## Computed density, maximum atomic spin moment and volume per atom for crystals of space group Fd-3m

This entry gives the calculated density, maximum atomic spin moment and volume per atom for 9 crystals of space group Fd-3m, obtained with PBE in VASP. The calculations do not produce the mean atomic mass. The formula alone determines it.

| crystal | mean atomic mass (u) | density (g/cm³) | max. spin moment of an atom (μB) | volume per atom (Å³) |
|---|---|---|---|---|
| FeO2 | 29.3 | 4.58 | 1.802 | 10.6 |
| Cu3O4 | 36.4 | 5.83 | 0.516 | 10.4 |
| FeNiO2 | 36.6 | 6.22 | 3.399 | 9.8 |
| CsCr2O6 | 37.0 | 4.63 | 0.573 | 13.3 |
| CsMo2O6 | 46.8 | 4.96 | 0.396 | 15.6 |
| Ni | 58.7 | 8.50 | 0.570 | 11.5 |
| Co | 58.9 | 8.54 | 1.812 | 11.5 |
| CoRh | 80.9 | 10.49 | 1.887 | 12.8 |
| Ir3O4 | 91.5 | 12.24 | 1.535 | 12.4 |

Crystals with a higher mean atomic mass tend to have a higher density as well, though not in every case. Compared with Cu3O4, CsCr2O6 has a higher mean atomic mass (37.0 u against 36.4 u) and still a density that is lower (4.63 g/cm³ against 5.83 g/cm³). The atoms of CsCr2O6 weigh more on average than those of Cu3O4, but they also occupy more space (13.3 Å³ against 10.4 Å³ per atom). This makes CsCr2O6 the less dense crystal. Another exception appears with FeNiO2 and CsMo2O6. Although CsMo2O6 has the higher mean atomic mass, 46.8 u compared with 36.6 u for FeNiO2, its density of 4.96 g/cm³ is lower than that of FeNiO2, which is 6.22 g/cm³. The volume per atom explains why CsMo2O6 is less dense than FeNiO2 despite its heavier atoms. It is 15.6 Å³ for CsMo2O6 and 9.8 Å³ for FeNiO2. The volumes that PBE gives usually exceed the measured ones slightly, so the densities fall slightly short.